Computed density of states near the Fermi level and work function of selected films that contain niobium

Table contents: density of states near the Fermi level and work function of 7 films that contain niobium, from rev-vdW-DF2 calculations performed with CP2K 2026.2. The calculations used structures relaxed at the r2SCAN level.

```
crystal	crystal structure	film	DOS within 0.2 eV of the Fermi level (states/eV per atom)	work function (eV)
HfTaNbC3(010)	Imm2	6.7 Å	0.277	3.58
TaNbCN(11-20)	P3m1	8.9 Å	0.546	4.50
Nb2PC(11-20)	P6_3/mmc	8.2 Å	0.628	4.41
Ta5NbN6(10-10)	P-62m	9.0 Å	0.358	4.96
TaNbC(11-20)	P3m1	6.2 Å	0.931	3.81
HfTiNbC3(110)	I4mm	8.9 Å	0.239	4.25
Nb4Sn3(101)	I4/mmm	10.6 Å	0.757	3.88
```

The highest density of states near the Fermi level is found for TaNbC(11-20), the lowest density of states near the Fermi level for HfTiNbC3(110). No correlation between work function and density of states near the Fermi level can be identified from these values.